**The lattice parameter c and lattice parameter b of crystals of space group Pmmm that contain germanium**

This table collects calculated values of lattice parameter c and lattice parameter b for 7 crystals of space group Pmmm that contain germanium. The calculations used AM05 as implemented in SIESTA.

\begin{tabular}{lrr}
\hline
crystal & c (Å) & b (Å) \\
\hline
Ti2GeSnO8 & 6.569 & 6.558 \\
ZrHfSiGeO8 & 6.631 & 6.513 \\
HfGe3F10 & 7.191 & 6.356 \\
NbV2WGe8 & 8.266 & 6.590 \\
NbWMo2Ge8 & 8.287 & 6.641 \\
Ta2NbWGe8 & 8.399 & 6.697 \\
Hf2NbWGe8 & 8.699 & 6.741 \\
\hline
\end{tabular}

The lattice parameter b and the lattice parameter c mostly rise together in this table. Compare Ti2GeSnO8 with HfGe3F10. The lattice parameter b is 6.558 Å for Ti2GeSnO8 and 6.356 Å for HfGe3F10. The lattice parameter c, however, is 6.569 Å for Ti2GeSnO8 and 7.191 Å for HfGe3F10, so it is smaller for Ti2GeSnO8.

Averaged over the 4 crystals that contain niobium, the lattice parameter b is 6.667 Å. For the remaining crystals the mean is 6.476 Å. At 6.741 Å, the lattice parameter b of Hf2NbWGe8 is the largest in the table. At the other end stands HfGe3F10, with 6.356 Å.